# Maximum instantaneous d-shell moment and maximum lasting d-shell moment of crystals that contain scandium

For 10 crystals that contain scandium, we calculated the maximum instantaneous d-shell moment and maximum lasting d-shell moment with PBEsol+DMFT as implemented in w2dynamics. Before these calculations, the structures were relaxed with r2SCAN, which is a different method. DMFT describes the paramagnet at 600 K. Unlike the other columns, the mean atomic mass was not calculated but taken from the formula.

```
crystal       structure  max. instantaneous moment of a d shell (μB)  max. lasting moment of a d shell (μB)  mean atomic mass (u)
ScMn3S4           Pm-3m                                         4.39                                    4.3                  42.3
LiScRhSb          F-43m                                         1.12                                    0.0                  69.1
Sc2TaNbO8            P2                                         1.35                                    0.0                  41.0
ScPdP      half-Heusler                                         0.79                                    0.0                  60.8
ScPdSb     half-Heusler                                         0.73                                    0.0                  91.0
ScPdAs     half-Heusler                                         0.78                                    0.0                  75.4
ScRhTe     half-Heusler                                         1.10                                    0.0                  91.8
ScCo          CsCl type                                         1.40                                    0.2                  51.9
ScMnS2           P4/mmm                                         4.19                                    4.1                  41.0
Sc3MnS4           Pm-3m                                         4.00                                    3.9                  39.8
```

The maximum instantaneous d-shell moment is largest for ScMn3S4 and smallest for ScPdSb. On the whole, the maximum instantaneous d-shell moment and the maximum lasting d-shell moment rise together, with a larger maximum instantaneous d-shell moment mostly matching a larger maximum lasting d-shell moment.

In the series ScPdP 0.79 μB, ScPdAs 0.78 μB, ScPdSb 0.73 μB, one element moves down a group of the periodic table, and the maximum instantaneous d-shell moment falls at each step. For the 3 crystals that contain sulfur, the mean maximum instantaneous d-shell moment is 4.19 μB. The remaining crystals average 1.04 μB.